### Summary of minimum optical phonon frequency and lattice parameter b in crystals of space group P2_1/m

Using UPET with PET-OMat-S+D3(BJ), we computed minimum optical phonon frequency and lattice parameter b for 11 crystals of space group P2_1/m. The values follow.

| crystal | min. optical phonon at Γ (cm⁻¹) | b (Å) |
|---|---|---|
| CdHgBr2Cl2 | 13.8 | 3.98 |
| GaIn3Se4 | 17.6 | 3.97 |
| W2TeSe3 | 19.9 | 3.34 |
| WMoSe3S | 22.5 | 3.25 |
| BiSbSe2I2 | 24.3 | 4.15 |
| In3BiS6 | 30.9 | 3.87 |
| Sn2Se3S | 41.4 | 3.81 |
| InBiSe3 | 41.6 | 4.04 |
| CdSCl | 53.5 | 4.72 |
| ZrS3 | 73.8 | 3.61 |
| BeGa2O4 | 76.1 | 3.03 |

Here the minimum optical phonon frequency and the lattice parameter b are not clearly related. Averaged over the 6 crystals that contain selenium, the minimum optical phonon frequency is 27.9 cm⁻¹. For the rest it is 49.6 cm⁻¹.